## Table of work function and surface energy for films that contain aluminium

The table lists the work function and surface energy of 13 films that contain aluminium. All values were calculated with PBEsol in Quantum ESPRESSO 7.5.

```
crystal          crystal structure    film  work function (eV)  surface energy (J/m²)
Al3Ag(111)              Cu3Au type   4.7 Å                 4.3                  0.832
BaAlSiH(11-20)                P3m1   6.5 Å                 3.8                  0.967
Al2Cu(010)                    Cmmm   5.8 Å                 4.5                  1.280
MgAl2Cu(001)                  Cmcm   7.0 Å                 4.0                  1.573
Al3Rh(11-20)                 P-6m2   8.7 Å                 4.2                  1.583
Al3Ni2(10-11)                 R-3m   9.5 Å                 4.4                  1.607
Al2NiCu(100)                  Imm2   8.2 Å                 4.3                  1.622
Al4Ni3(001)                   C2/m   9.0 Å                 4.5                  1.633
ZnAlPd4(100)                Pmn2_1   6.1 Å                 4.7                  1.772
AlNi(110)                CsCl type   6.1 Å                 4.8                  1.811
Al4Co2NiPt(110)             P4/mmm   8.0 Å                 5.0                  2.039
GaAlN2(11-20)                 R-3m   5.8 Å                 4.7                  2.479
Al2Ru(100)                  I4/mmm  12.5 Å                 4.4                  2.710
```

As a rule, the surface energy is higher in the crystals whose work function is larger. The rule is not strict. Not every pair follows the trend. Take Al2Cu(010) and Al2NiCu(100), with a work function of 4.5 eV and 4.3 eV. The surface energy values are 1.280 J/m² and 1.622 J/m². So the surface energy of Al2Cu(010) is lower, against the trend. Another exception is ZnAlPd4(100) compared with Al2Ru(100). Its work function is larger: 4.7 eV, while Al2Ru(100) has 4.4 eV. Still, its surface energy of 1.772 J/m² is lower than the 2.710 J/m² of Al2Ru(100). Al4Co2NiPt(110) has the largest work function in the table, 5.0 eV. The smallest work function belongs to BaAlSiH(11-20), with 3.8 eV.